Crystals of space group Pm that contain selenium compared by band gaps

We calculate the band gaps of 6 crystals of space group Pm that contain selenium. We use HSE06 and run the calculations in the unnamed plane-wave code. The table below shows the results. We take the structures as relaxed with rVV10. The mean atomic mass is not a calculated result. It follows from the formula alone.

```
crystal     mean atomic mass (u)  band gap (eV)
Ge4TeSeS2                   70.2          1.240
Ge3SnTeSe3                  87.6          1.065
Pb4TeSeS2                  137.4          0.745
Sn4TeSeS2                   93.2          0.844
GePb3Se4                   126.3          0.529
SnPb3TeSe3                 138.1          0.557
```

The band gap and the mean atomic mass tend to move in opposite directions. A larger band gap usually goes with a lower mean atomic mass. GePb3Se4 has a band gap of 0.529 eV and a mean atomic mass of 126.3 u. Pb4TeSeS2 has a larger band gap, 0.745 eV. Its mean atomic mass, 137.4 u, is nonetheless higher. This pair goes against the trend. The band gap of Ge4TeSeS2 is 1.240 eV. This is the largest value here. The smallest value belongs to GePb3Se4, at 0.529 eV. The mean band gap is 0.610 eV for the 3 crystals that contain lead and 1.050 eV for all others.